Calculated volume per atom and formation energy of crystals that contain gallium

Listed here are 15 crystals that contain gallium with their volume per atom and formation energy. I obtained every value from PBE+D3 calculations run in SIESTA.

```
crystal	structure	volume per atom (Å³)	formation energy (eV/atom)
Al2GaInSbAs5	Cm	26.1	-0.217
GaInSb2	F-43m	33.0	-0.131
AlGaInSb3	Cm	31.8	-0.135
Ga4SbAsP2	Cm	23.7	-0.302
AlGa4As4N	I-4m2	20.8	-0.293
Ga2In3Sb3As2	R3m	31.1	-0.139
Ga3InAsP3	Amm2	22.9	-0.364
AlGa4Sb5	I-4	29.8	-0.175
GaSb	wurtzite	29.8	-0.161
Ga4Sb2AsP	Pm	25.9	-0.251
Al2GaInSiO8	Cm	10.6	-2.446
GaIn3N4	P-43m	15.0	-0.219
GaIn4As2P3	R3m	26.5	-0.250
AlGaSbP	P3m1	25.0	-0.285
AlGaIn2As4	Cm	26.3	-0.318
```

Where the volume per atom is larger, the formation energy tends to be higher too. AlGaIn2As4 and GaIn3N4 go against this: AlGaIn2As4 has the larger volume per atom of the two (26.3 Å³ against 15.0 Å³), yet its formation energy is lower (-0.318 eV/atom against -0.219 eV/atom). The volume per atom ranges from 10.6 Å³ for Al2GaInSiO8 to 33.0 Å³ for GaInSb2. Mean volume per atom: 28.5 Å³ for the 9 crystals that contain antimony, 20.4 Å³ for the rest.